Using UPET 0.3.1 with PET-OMat-S+D3(BJ), I obtained the change in volume per atom and distance to the site's neighbours of 10 point defects in crystals that contain oxygen, listed in the table below.

| crystal | crystal structure | defect | change in volume (%) | mean distance to neighbours (Å) |
|---|---|---|---|---|
| Si2N2O | Cmc2_1 | B-doped, cell of 30 atoms | -3.01 | 1.56 |
| Hg2SiO4 | Fddd | Ga-doped, cell of 28 atoms | -0.14 | 1.86 |
| CrO3 | Ama2 | 25% V | -0.64 | 1.74 |
| Sr2ZrSnO6 | I4/m | Pb-doped, cell of 30 atoms | 0.27 | 2.76 |
| HfTiO4 | F-43m | Ag-doped, cell of 24 atoms | 1.39 | 2.02 |
| InAgO2 | R-3m | Hg-doped, cell of 28 atoms | 1.37 | 2.35 |
| KLiNb2O6 | C2 | Ti-doped, cell of 30 atoms | -3.75 | 1.96 |
| TaNbO5 | P1 | V-doped, cell of 42 atoms | -2.00 | 1.84 |
| Zn4GeSnO8 | F-43m | Al-doped, cell of 28 atoms | -0.89 | 1.96 |
| LiCdPO4 | C2 | Tl-doped, +1.6% biaxial strain in the (110) plane, cell of 35 atoms | 1.55 | 2.42 |

- The distance to the site's neighbours and the change in volume per atom mostly rise together in this table: a larger distance to the site's neighbours usually goes with a larger change in volume per atom.
- The tendency does not hold for Ti-doped KLiNb2O6 and CrO3 with 25% V. The distance to the site's neighbours of Ti-doped KLiNb2O6 is larger (1.96 Å, against 1.74 Å for CrO3 with 25% V). Its change in volume per atom is smaller (-3.75 %, against -0.64 %).
- I also find the tendency broken for Pb-doped Sr2ZrSnO6 and Ag-doped HfTiO4. Here Pb-doped Sr2ZrSnO6 has a distance to the site's neighbours of 2.76 Å and Ag-doped HfTiO4 one of 2.02 Å, so the distance to the site's neighbours of Pb-doped Sr2ZrSnO6 is larger, but the change in volume per atom of Pb-doped Sr2ZrSnO6 is smaller, at 0.27 % against 1.39 %.
- In this set, the distance to the site's neighbours is largest for Pb-doped Sr2ZrSnO6 and smallest for B-doped Si2N2O.